# Maximum atomic spin moment and density of states near the Fermi level of point defects in crystals that contain nickel

6 point defects in crystals that contain nickel, maximum atomic spin moment and density of states near the Fermi level. All values calculated with PBEsol in Quantum ESPRESSO.

```json
[
  {"crystal": "MnNi2Sn", "crystal structure": "Heusler", "defect": "12.5% Mg", "max. spin moment of an atom (μB)": 3.47, "DOS within 0.4 eV of the Fermi level (states/eV per atom)": 0.62},
  {"crystal": "MnNi", "crystal structure": "CsCl type", "defect": "12.5% Pt", "max. spin moment of an atom (μB)": 3.39, "DOS within 0.4 eV of the Fermi level (states/eV per atom)": 0.77},
  {"crystal": "TaNi5", "crystal structure": "F-43m", "defect": "Fe-doped, cell of 24 atoms", "max. spin moment of an atom (μB)": 2.68, "DOS within 0.4 eV of the Fermi level (states/eV per atom)": 0.93},
  {"crystal": "ScNi3", "crystal structure": "Cu3Au type", "defect": "16.7% Co", "max. spin moment of an atom (μB)": 1.14, "DOS within 0.4 eV of the Fermi level (states/eV per atom)": 1.00},
  {"crystal": "Ni2Pt", "crystal structure": "P-3m1", "defect": "25% Al", "max. spin moment of an atom (μB)": 0.77, "DOS within 0.4 eV of the Fermi level (states/eV per atom)": 1.12},
  {"crystal": "LaFeNi4", "crystal structure": "P-6m2", "defect": "12.5% Co", "max. spin moment of an atom (μB)": 2.57, "DOS within 0.4 eV of the Fermi level (states/eV per atom)": 1.14}
]
```

The largest maximum atomic spin moment belongs to MnNi2Sn with 12.5% Mg, at 3.47 μB. The smallest belongs to Ni2Pt with 25% Al, at 0.77 μB. Crystals with a higher density of states near the Fermi level mostly have a smaller maximum atomic spin moment. Against the tendency: density of states near the Fermi level 1.14 states/eV per atom for LaFeNi4 with 12.5% Co and 1.00 states/eV per atom for ScNi3 with 16.7% Co, maximum atomic spin moment 2.57 μB and 1.14 μB. The maximum atomic spin moment of LaFeNi4 with 12.5% Co is thus larger despite its higher density of states near the Fermi level. The density of states near the Fermi level of Ni2Pt with 25% Al (1.12 states/eV per atom) is close to that of LaFeNi4 with 12.5% Co (1.14 states/eV per atom). Their maximum atomic spin moments differ clearly: 0.77 μB against 2.57 μB.